### Results for crystals of the CsCl type: net spin moment per atom and Fermi velocity

Listed below are 12 crystals of the CsCl type together with their net spin moment per atom and Fermi velocity. These values were obtained from PBE calculations in GPAW 26.7.0. All crystal structures had been relaxed with PBEsol before the present calculations were made.

\begin{tabular}{lrr}
\hline
crystal & net moment per atom (μB) & mean Fermi velocity (×10⁵ m/s) \\
\hline
FePd & 1.7 & 2.90 \\
NbCo & 0.9 & 3.66 \\
CoRh & 1.5 & 3.06 \\
BeCo & 0.1 & 3.57 \\
FePt & 1.7 & 3.26 \\
VFe & 0.4 & 2.85 \\
MnCo & 2.0 & 3.04 \\
FeNi & 1.7 & 2.68 \\
FeRh & 2.1 & 3.04 \\
TaCo & 0.8 & 2.78 \\
CoPt & 1.1 & 2.46 \\
TiCu & 0.4 & 2.80 \\
\hline
\end{tabular}

Of the crystals in the table, NbCo has the highest Fermi velocity, at 3.66 ×10⁵ m/s, and CoPt has the lowest, at 2.46 ×10⁵ m/s. Within this set of crystals, the net spin moment per atom shows no evident dependence on the Fermi velocity. Substituting one element by its heavier group neighbours increases the Fermi velocity step by step (FeNi 2.68 ×10⁵ m/s, FePd 2.90 ×10⁵ m/s, FePt 3.26 ×10⁵ m/s).